For 6 crystals of space group Cc, the density, lattice parameter c and extinction coefficient at 589 nm given here come from PBEsol calculations run in VASP.

| crystal | density (g/cm³) | c (Å) | extinction coefficient at 589 nm |
|---|---|---|---|
| Ga2S3 | 3.69 | 6.9967 | 0.057 |
| AlGaTeSeS | 4.21 | 7.1418 | 0.115 |
| Cu2SiSe3 | 5.34 | 6.6611 | 1.014 |
| In2S3 | 4.26 | 7.3452 | 0.159 |
| Ga2TeSeS | 4.73 | 7.1087 | 0.220 |
| GaInS3 | 3.93 | 7.1990 | 0.129 |

The extinction coefficients at 589 nm span 0.057 (Ga2S3) to 1.014 (Cu2SiSe3). Where the density is higher, the extinction coefficient at 589 nm is mostly higher too. Compare AlGaTeSeS with GaInS3: the density is 4.21 g/cm³ against 3.93 g/cm³, while the extinction coefficient at 589 nm is 0.115 against 0.129, so the extinction coefficient at 589 nm of AlGaTeSeS is lower despite its higher density.